**Calculated values of defect formation energy, maximum gap near the Fermi level and maximum shift of a host atom for sulfur vacancies in crystals that contain sulfur**

We calculate the defect formation energy, maximum gap near the Fermi level and maximum shift of a host atom of 7 sulfur vacancies in crystals that contain sulfur with PBE+D3 in CP2K, and the table below gives the results.

```
crystal    crystal structure                                                                 defect  defect formation energy (eV)  max. gap near the Fermi level (eV)  max. shift of a host atom (Å)
La2SO2                 P-3m1                                            S vacancy, cell of 29 atoms                         5.127                                 2.4                          0.022
MgS                rock salt                                            S vacancy, cell of 31 atoms                         4.472                                 1.4                          0.084
Al4TeSe2S               P3m1                                            S vacancy, cell of 31 atoms                         4.119                                 0.4                          0.134
Al2SeS                 P-6m2  S vacancy, +1.5% biaxial strain in the (0001) plane, cell of 31 atoms                         4.065                                 0.7                          0.141
Sn4SeS7                   Pm                              S vacancy (site 6 of 7), cell of 23 atoms                         1.569                                 0.4                          0.656
Sn4Se3S5                  Pm                              S vacancy (site 5 of 5), cell of 23 atoms                         1.523                                 0.3                          0.652
SiSnSe2S2                 Pm                    S vacancy (next to 2 Si and 1 Sn), cell of 23 atoms                         1.274                                 0.3                          1.363
```

The maximum shift of a host atom ranges from 0.022 Å for the S vacancy in La2SO2 to 1.363 Å for the S vacancy in SiSnSe2S2. In most cases, a higher defect formation energy goes with a smaller maximum shift of a host atom. The S vacancy in Sn4SeS7 and the S vacancy in Sn4Se3S5 go against this tendency: the S vacancy in Sn4SeS7 has the higher defect formation energy (1.569 eV against 1.523 eV), yet its maximum shift of a host atom is larger, 0.656 Å against 0.652 Å. Averaged over the 3 crystals that contain tin, the maximum shift of a host atom is 0.890 Å, against 0.095 Å for the remaining crystals. The report treats neutral defects and gives their energies for atom exchange with the pure elements.